**Results for crystals that contain aluminium: volume per atom, formation energy and density**

We calculated the volume per atom, formation energy and density of 6 crystals that contain aluminium with PET-OMAD-S+D3(BJ), using UPET 0.3.1, and collect the values below.

| crystal | structure | volume per atom (Å³) | formation energy (eV/atom) | density (g/cm³) |
|---|---|---|---|---|
| Y2Sc2AlN5 | R3m | 11.52 | −1.877 | 5.256 |
| GaAlN2 | Pmc2_1 | 10.73 | −1.118 | 4.824 |
| Al2GaInN4 | I-42m | 11.61 | −0.927 | 5.266 |
| Al5In3N8 | P3m1 | 12.05 | −0.896 | 5.093 |
| AlGaIn3As5 | Cm | 25.13 | −0.193 | 5.391 |
| Al2In4B2Sb3As5 | P1 | 23.94 | 0.089 | 5.527 |

The density is highest for Al2In4B2Sb3As5 at 5.527 g/cm³ and lowest for GaAlN2 at 4.824 g/cm³. As the volume per atom grows, the density tends to grow with it, though not in every case.

An exception appears between Al5In3N8 (volume per atom 12.05 Å³, density 5.093 g/cm³) and Y2Sc2AlN5 (volume per atom 11.52 Å³, density 5.256 g/cm³). The volume per atom is larger for Al5In3N8, but its density is lower. To obtain density, divide the mean atomic mass by the volume per atom. When these are given in u and Å³, a factor of 1.6605 yields g/cm³.

Calculations of this kind do not show whether all of these crystals can be made. Some exist only on paper.